Each row of the table is one of 7 crystals of space group Pmmm, with its lattice parameter b, lattice parameter c and density of states near the Fermi level as obtained from SG4 calculations in VASP 6.6.1.

| crystal | b (Å) | c (Å) | DOS within 0.2 eV of the Fermi level (states/eV per atom) |
|---|---|---|---|
| TaNbW2 | 4.5288 | 4.55 | 0.7 |
| CuAgAuSn | 4.0529 | 4.12 | 0.3 |
| CuAgPdSn | 4.0343 | 4.17 | 0.4 |
| Al3Ag | 4.0256 | 5.77 | 0.3 |
| CoCuAgSn | 3.9376 | 4.20 | 0.6 |
| TiAl3 | 3.9131 | 5.50 | 0.5 |
| Al3Ni | 3.6095 | 5.55 | 0.4 |

If only the 4 crystals that contain silver are considered, the mean density of states near the Fermi level is 0.4 states/eV per atom. The remaining crystals give a mean of 0.5 states/eV per atom. In this table, the density of states near the Fermi level and the lattice parameter c show no clear relation to each other.